# Computed density, volume per atom and formation energy of crystals of four elements

This table lists density, volume per atom and formation energy for 14 crystals of four elements. All values were calculated with optB88-vdW in CP2K 2026.2.

```
crystal             density (g/cm³)  volume per atom (Å³)  formation energy (eV/atom)
Hf3Ti2NbN6 (C2/m)            10.316                10.840                      −1.946
SiGe2Sn3C2 (Cmm2)             5.475                20.983                       0.619
TiPtSiGe (P2_1)               8.646                16.502                      −0.484
TiPtSiGe (Pm)                 8.645                16.503                      −0.475
CuAgTcCl6 (R3)                4.034                22.048                      −0.773
Ti6V3WSi6 (P312)              5.604                14.673                      −0.620
Ta2NbMoC4 (R3m)              11.294                11.005                      −0.528
Cs2PdPt2S4 (C2/m)             6.084                27.009                      −0.884
Y4SbAsS3 (P-6m2)              4.545                26.325                      −1.758
Ta2Si4Ge3C3 (P3m1)            6.817                14.781                       0.173
GaInAu2S4 (I-4)               6.255                23.452                      −0.429
Zr4TeSe2S5 (Cm)               4.498                24.943                      −1.624
AgAuTcCl6 (R3)                4.997                22.726                      −0.662
Ti2TeSeC (Cmcm)               4.755                21.951                      −0.674
```

The volumes per atom mostly run against the densities. A crystal with a higher density usually has a smaller volume per atom. Cs2PdPt2S4 and CuAgTcCl6 are one exception to this. The density of Cs2PdPt2S4 is higher (6.084 g/cm³ against 4.034 g/cm³). Its volume per atom is larger (27.009 Å³ against 22.048 Å³). Of the two, Cs2PdPt2S4 has the larger volume per atom. It is still the denser crystal. Its atoms are heavier on average, at 99.0 u against 53.5 u for CuAgTcCl6. Density is mean atomic mass divided by volume per atom, so this explains the difference. A further case runs against the tendency. For TiPtSiGe (Pm), the density is 8.645 g/cm³, and for Ti6V3WSi6 it is 5.604 g/cm³. The volume per atom of TiPtSiGe (Pm) is larger, at 16.503 Å³ compared to 14.673 Å³ for Ti6V3WSi6. The mean atomic mass is 85.9 u for TiPtSiGe (Pm) and 49.5 u for Ti6V3WSi6. This difference outweighs the larger volume per atom of TiPtSiGe (Pm). That is why TiPtSiGe (Pm) is denser than Ti6V3WSi6. The 4 crystals that contain sulfur have a mean volume per atom of 25.432 Å³. The others have a mean of 17.201 Å³.

These calculations do not show whether each crystal can be made. Some of them exist only on paper.